For 14 crystals of space group P31m that contain oxygen, the table lists volume per atom and formation energy as calculated at the MACE-MPA-0 level in MACE 0.3.16. Some of these crystals exist only on paper, and calculations of this kind do not show which of them can be made.

```
crystal      volume per atom (Å³)  formation energy (eV/atom)
Lu2Y3AlO9                  13.147                       -3.58
ZnBe5O6                     7.835                       -2.62
Mg5ZnO6                    12.151                       -2.57
Li3AlGa2O6                 10.899                       -2.20
Mg2Zn3CdO6                 12.964                       -1.89
Mg2Zn9SnO12                12.873                       -1.70
MgZn3Cd2O6                 13.796                       -1.61
K3As5O9                    21.104                       -1.57
Zn5CdO6                    13.072                       -1.49
MgCd5O6                    16.115                       -1.41
Zn2CdO3                    13.818                       -1.41
Na2SO                      17.938                       -1.12
Na2SeO                     20.298                       -1.06
Na2TeO                     23.406                       -1.05
```

Crystals with a higher formation energy mostly have a larger volume per atom as well. The tendency does not hold for Li3AlGa2O6 and Lu2Y3AlO9. Although Li3AlGa2O6 has the higher formation energy, -2.20 eV/atom compared with -3.58 eV/atom, its volume per atom of 10.899 Å³ is smaller than the 13.147 Å³ of Lu2Y3AlO9. Down the group, the formation energy grows steadily: Na2SO -1.12 eV/atom, Na2SeO -1.06 eV/atom, Na2TeO -1.05 eV/atom.